## Table: band gaps for crystals that contain zinc

The table below lists the band gaps of 12 crystals that contain zinc, which I calculated with HSE06 in VASP. The geometries used here come from an earlier relaxation with PBEsol, which is a different method. The mean atomic mass is taken from the formula, so it is not a calculated result like the rest of the table.

```
crystal,structure,mean atomic mass (u),band gap (eV)
Mg5ZnO6,Cmmm,23.57,4.7
Mg6ZnCdO8,P4/mmm,28.23,2.9
CaTi2ZnO6,P4/mmm,29.72,2.3
Zn2SiGeN4,Pc,35.94,4.2
Zn3Si2GeC3S3,P31m,38.10,2.4
ZnCdGeSnO6,R3,46.51,3.2
ZnCu2SiSe4,I-42m,67.06,1.6
Zn3As2,Pn-3m,69.20,0.0
ZnCd5SeS5,P2,72.23,2.2
Zn2TeS,P-4m2,72.60,1.9
Zn4Te2SeS,Amm2,78.47,1.9
Zn5HgTe4Se2,P3m1,99.65,1.2
```

The band gap ranges from 0.0 eV for Zn3As2 up to 4.7 eV for Mg5ZnO6. Where the band gap is larger, the mean atomic mass is mostly lower. Not every pair fits. For ZnCdGeSnO6 and CaTi2ZnO6 the band gap is 3.2 eV and 2.3 eV, the mean atomic mass 46.51 u and 29.72 u, so ZnCdGeSnO6 has the higher mean atomic mass in spite of its larger band gap.